## Heat capacity at 300 K, transverse speed of sound, elastic constant C33 and elastic constant C11 for a set of crystals that contain cobalt

For 10 crystals that contain cobalt I computed heat capacity at 300 K, transverse speed of sound, elastic constant C33 and elastic constant C11 at the PET-OMAD-S level in UPET 0.3.1. The table gives the values.

| crystal | structure | isobaric heat capacity at 300 K (J/(K·mol of atoms)) | transverse speed of sound (km/s) | C33 (GPa) | C11 (GPa) |
|---|---|---|---|---|---|
| CaCo2Ge2 | I4/mmm | 23.2 | 3.1 | 156.6 | 185.8 |
| YCo2B2 | I4/mmm | 19.5 | 4.0 | 198.0 | 324.3 |
| NaCoO2 | R-3m | 18.9 | 4.1 | 213.4 | 311.6 |
| CoSb | NiAs type | 23.8 | 2.7 | 229.3 | 207.5 |
| LuYCo6B4 | P6/mmm | 21.0 | 3.6 | 310.0 | 366.2 |
| Co3PdSi4 | R3 | 22.2 | 3.5 | 352.2 | 335.7 |
| Co3PtSi4 | R3 | 22.3 | 3.1 | 363.5 | 332.5 |
| Co3NiSi4 | R3 | 21.7 | 4.0 | 369.3 | 377.1 |
| Co3IrSi4 | R3 | 22.0 | 3.3 | 400.4 | 358.2 |
| TaCo2Ir | P4/mmm | 23.5 | 3.1 | 416.0 | 445.1 |

I find the highest heat capacity at 300 K for CoSb (23.8 J/(K·mol of atoms)) and the lowest for NaCoO2 (18.9 J/(K·mol of atoms)). In most cases a higher transverse speed of sound goes along with a lower heat capacity at 300 K. This does not hold for Co3PdSi4 and Co3IrSi4. Although Co3PdSi4 has the higher transverse speed of sound (3.5 km/s against 3.3 km/s), its heat capacity at 300 K of 22.2 J/(K·mol of atoms) is higher than that of Co3IrSi4, 22.0 J/(K·mol of atoms). The series Co3NiSi4 21.7 J/(K·mol of atoms), Co3PdSi4 22.2 J/(K·mol of atoms), Co3PtSi4 22.3 J/(K·mol of atoms) shows the heat capacity at 300 K rising at each step down the group.